**Calculated band gap and ionisation energy of films that contain arsenic**

The table below gives the band gap and ionisation energy of 13 films that contain arsenic, as calculated with LDA in Quantum ESPRESSO. Structural relaxation had been carried out beforehand with PBE.

| crystal | crystal structure | film | band gap (eV) | ionisation energy (eV) |
|---|---|---|---|---|
| AlAs(10-10) | wurtzite | 3.5 Å | 2.266 | 5.83 |
| AlInAsP(11-20) | P3m1 | 10.3 Å | 1.060 | 5.35 |
| GaInAsP(11-20) | R3m | 8.3 Å | 1.050 | 5.31 |
| Al5SbAs3P(11-20) | R3m | 8.2 Å | 0.917 | 5.37 |
| Ge15As2N18(0001) | – | 8 Å, As at the surface | 0.844 | 5.77 |
| AlGaInAs3(11-20) | P3m1 | 10.4 Å | 0.836 | 5.23 |
| AlInSbAs(11-20) | R3m | 8.8 Å | 0.823 | 5.13 |
| In3As2P(11-20) | P3m1 | 8.6 Å | 0.798 | 5.20 |
| InAs(110) | – | 9 Å, As at the surface | 0.662 | 5.11 |
| Cd2AsCl(11-20) | P3m1 | 9.0 Å | 0.657 | 5.40 |
| LiBeAs(100) | P4/nmm | 5.6 Å | 0.485 | 4.47 |
| In2SbAs(110) | – | 9 Å, Sb at the surface | 0.438 | 4.68 |
| Al4SbAsP2(11-20) | R3m | 10.1 Å | 0.436 | 5.20 |

The band gap and the ionisation energy broadly rise together: the crystals with a larger band gap mostly have a higher ionisation energy. Against this tendency, AlGaInAs3(11-20) has a larger band gap than Cd2AsCl(11-20) (0.836 eV against 0.657 eV) and still a lower ionisation energy (5.23 eV against 5.40 eV). Of all crystals listed, AlAs(10-10) has the highest ionisation energy, at 5.83 eV, and LiBeAs(100) the lowest, at 4.47 eV.